The table lists 16 point defects in crystals that contain selenium. For each one it gives the outward shift of the neighbours and maximum shift of a host atom. All values were calculated with r2SCAN+D3(BJ) in VASP.

| crystal | crystal structure | defect | mean outward shift of neighbours (Å) | max. shift of a host atom (Å) |
|---|---|---|---|---|
| WMoSe3S | P3m1 | Se vacancy (site 2 of 3), cell of 23 atoms | -0.1 | 0.095 |
| PtSeS | P-3m1 | Se vacancy, cell of 23 atoms | 0.0 | 0.042 |
| TaW3Se8 | Pmm2 | Se vacancy (site 3 of 4), cell of 23 atoms | -0.2 | 0.247 |
| HfSnSe3S | P3m1 | Se vacancy (site 2 of 3), cell of 23 atoms | 0.0 | 0.606 |
| Hf3SeS5 | P3m1 | Hf vacancy (site 2 of 3), cell of 35 atoms | 0.0 | 0.041 |
| HfSeS | P2_1/m | Se vacancy, cell of 23 atoms | 0.3 | 0.361 |
| NiTeSe | P3m1 | Se vacancy, cell of 26 atoms | 0.2 | 0.237 |
| NbMoSe2S2 | P3m1 | Nb vacancy, cell of 23 atoms | 0.0 | 0.168 |
| ZrSnSe4 | P2/m | Se-on-Sn antisite, cell of 24 atoms | -0.1 | 0.132 |
| WMoSe4 | P-6m2 | Se vacancy (next to 3 W), cell of 23 atoms | -0.1 | 0.094 |
| HfSnSeS3 | P3m1 | S vacancy (site 1 of 3), cell of 23 atoms | 0.0 | 0.655 |
| Bi3Sb3Se4S2 | P3m1 | Sb-on-Se antisite (site 2 of 4), cell of 36 atoms | 0.0 | 0.152 |
| Sn4SeS7 | P3m1 | S vacancy (site 3 of 7), cell of 35 atoms | 0.1 | 0.622 |
| HfSnSe4 | P-3m1 | Se vacancy (next to 3 Hf), cell of 23 atoms | 0.1 | 0.077 |
| Ga8Te2Se3S3 | P1 | Ga vacancy (site 5 of 8), cell of 31 atoms | -0.2 | 1.200 |
| Mo4Se5S3 | Cm | Se-on-S antisite (site 1 of 3), cell of 24 atoms | 0.0 | 0.023 |

Outward shift of the neighbours and maximum shift of a host atom seem unrelated in this set of crystals. Neither follows the other in a clear way. The Ga vacancy in Ga8Te2Se3S3 has the largest maximum shift of a host atom in the table, with 1.200 Å. The Se-on-S antisite in Mo4Se5S3 has the smallest maximum shift of a host atom, with 0.023 Å.